Crystals of space group P-6 and their lattice parameter c, volume per atom and formation energy

The table lists the lattice parameter c, volume per atom and formation energy of 8 crystals of space group P-6. All values were calculated with rev-vdW-DF2 in VASP 6.6.1.

| crystal | c (Å) | volume per atom (Å³) | formation energy (eV/atom) |
|---|---|---|---|
| AlIn2B3As6 | 7.2044 | 23.0 | 0.43 |
| AlIn2B3P6 | 7.0857 | 20.7 | 0.21 |
| Ga3In2BN6 | 7.0537 | 15.7 | −0.03 |
| GaIn2B3N6 | 7.0154 | 13.3 | −0.32 |
| AlIn2B3N6 | 6.7841 | 12.8 | −0.49 |
| ZrWN2 | 5.8570 | 11.7 | −1.17 |
| ZrMoN2 | 5.8433 | 11.7 | −1.21 |
| ZrCrN2 | 5.6807 | 10.8 | −1.03 |

There is a tendency for the volume per atom to increase with the lattice parameter c. The volume per atom ranges from 10.8 Å³ for ZrCrN2 to 23.0 Å³ for AlIn2B3As6.

These calculations do not show whether all of these crystals can be made. Some exist only on paper.